## Table of band gap and density for crystals that contain zinc

The table gives calculated values for 11 crystals that contain zinc. It shows the band gap and density. We used PBE+D3(BJ) in VASP for all of them.

| crystal | structure | band gap (eV) | density (g/cm³) |
|---|---|---|---|
| MgZnSeS | P3m1 | 2.04 | 3.7 |
| Cs2Zn3SN2 | P6/mmm | 0.40 | 3.7 |
| MgZn2O3 | Ama2 | 1.57 | 3.8 |
| ZnPbF6 | P4/mmm | 0.00 | 4.3 |
| CdZnS2 | P3m1 | 1.40 | 4.5 |
| Zn2AsBr | R3m | 0.00 | 4.7 |
| ZnO | P4/nmm | 0.00 | 5.0 |
| ZnGeO3 | R3m | 0.00 | 5.2 |
| ZnCuO2 | P3m1 | 0.00 | 5.7 |
| Zn2Cd3Sn3O8 | P4mm | 0.00 | 6.1 |
| ZnAlCd | P4mm | 0.00 | 6.2 |

The 3 crystals that contain sulfur have a mean density of 4.0 g/cm³. For the rest, the mean is 5.1 g/cm³. In most cases, a higher density goes with a smaller band gap. There may be exceptions. An exception is MgZn2O3. Its density is higher than that of Cs2Zn3SN2, at 3.8 g/cm³ against 3.7 g/cm³. Its band gap is larger, though, at 1.57 eV against 0.40 eV.

PBE+D3(BJ) usually gives band gaps that are smaller than measured values.